## Summary of maximum shift of a host atom and outward shift of the neighbours for fluorine vacancies in crystals that contain fluorine

The following table contains calculated values of the maximum shift of a host atom and outward shift of the neighbours for 6 fluorine vacancies in crystals that contain fluorine. The calculations were performed in the unnamed plane-wave code with r2SCAN+D3(BJ)-ATM.

```
crystal  crystal structure                                     defect  max. shift of a host atom (Å)  mean outward shift of neighbours (Å)
CaF2              fluorite                F vacancy, cell of 23 atoms                           0.01                                   0.0
SrZnSbF             P4/nmm                F vacancy, cell of 31 atoms                           0.08                                   0.1
BaCdPF              P4/nmm                F vacancy, cell of 31 atoms                           0.10                                   0.1
RbCaF3    cubic perovskite                F vacancy, cell of 39 atoms                           0.12                                   0.0
HfSF2               P4/mmm                F vacancy, cell of 31 atoms                           0.14                                  -0.1
CuGeF6                 P-1  F vacancy (site 2 of 3), cell of 31 atoms                           0.46                                   0.1
```

The maximum shift of a host atom ranges from 0.01 Å for the F vacancy in CaF2 to 0.46 Å for the F vacancy in CuGeF6. The maximum shift of a host atom and the outward shift of the neighbours of these crystals do not appear to be related in any clear way.